In the unnamed code, with PBEsol, the work function and density of states near the Fermi level were calculated for 10 films with (001) faces that contain silicon, and the table reports the results.

```
crystal          crystal structure                     film  work function (eV)  DOS within 0.2 eV of the Fermi level (states/eV per atom)
NbWSi(001)                       –  10 Å, Si at the surface                4.61                                                      0.662
Co2NiRuSi4(001)                  –   9 Å, Ni at the surface                4.70                                                      0.689
NiSi(001)                        –   9 Å, Ni at the surface                4.80                                                      0.311
FeMoSi2(001)                     –   9 Å, Mo at the surface                3.92                                                      0.932
Ni3PtSi4(001)                    –  11 Å, Pt at the surface                4.64                                                      0.323
Ti2Si2GeC(001)                   –    9 Å, C at the surface                4.21                                                      0.452
TiSiGe(001)                   P2/c                   12.0 Å                4.75                                                      0.572
TiSi(001)                     Pnma                    7.4 Å                4.12                                                      1.034
Ni2RuSi6(001)                 Immm                    5.8 Å                4.97                                                      0.478
CrFe2MoSi4(001)                  –   9 Å, Cr at the surface                4.18                                                      0.759
```

In general, a larger work function goes with a lower density of states near the Fermi level in this table. With a work function of 4.70 eV, Co2NiRuSi4(001) exceeds Ti2Si2GeC(001) (4.21 eV) in this respect, yet the density of states near the Fermi level of Co2NiRuSi4(001), 0.689 states/eV per atom, is higher than that of Ti2Si2GeC(001), 0.452 states/eV per atom.

Although the work function of Ti2Si2GeC(001) (4.21 eV) is close to that of CrFe2MoSi4(001) (4.18 eV), the densities of states near the Fermi level are clearly apart, 0.452 states/eV per atom and 0.759 states/eV per atom. Averaged over the 4 crystals that contain nickel, the work function comes to 4.78 eV. For the others the mean is 4.30 eV.